# Table of maximum zone-centre phonon frequency without LO shift, density and minimum optical phonon frequency, crystals that contain titanium

8 crystals that contain titanium are listed below with their maximum zone-centre phonon frequency without LO shift, density and minimum optical phonon frequency. All values were calculated with PET-OMat-S in UPET.

| crystal | structure | max. phonon at Γ, no LO shift (cm⁻¹) | density (g/cm³) | min. optical phonon at Γ (cm⁻¹) |
|---|---|---|---|---|
| TiMoC | I-4m2 | 720 | 6.65 | 133.6 |
| Ti6AlNi | Pm-3 | 311 | 4.88 | 122.7 |
| MgTiTlAg | F-43m | 209 | 8.12 | 83.6 |
| TiGa2Ag | P-6m2 | 273 | 7.28 | 78.2 |
| Ti3Mn3InAs | Amm2 | 287 | 6.73 | −29.0 |
| ZrTiMo2Si4 | Pmm2 | 391 | 5.85 | −49.6 |
| TiTaVGe3 | Imm2 | 287 | 8.03 | −59.2 |
| ZrTiMoC | P-6m2 | 585 | 6.83 | −70.3 |

For MgTiTlAg the density is 8.12 g/cm³, the highest density listed. For Ti6AlNi it is 4.88 g/cm³, the lowest density listed. Where the maximum zone-centre phonon frequency without LO shift is higher, the density is usually lower. TiMoC has a higher maximum zone-centre phonon frequency without LO shift than Ti6AlNi (720 cm⁻¹ against 311 cm⁻¹). Its density is nevertheless higher: 6.65 g/cm³ against 4.88 g/cm³.

In the phonon table, a negative frequency stands for an imaginary one. Its presence means the structure is not stable in this form.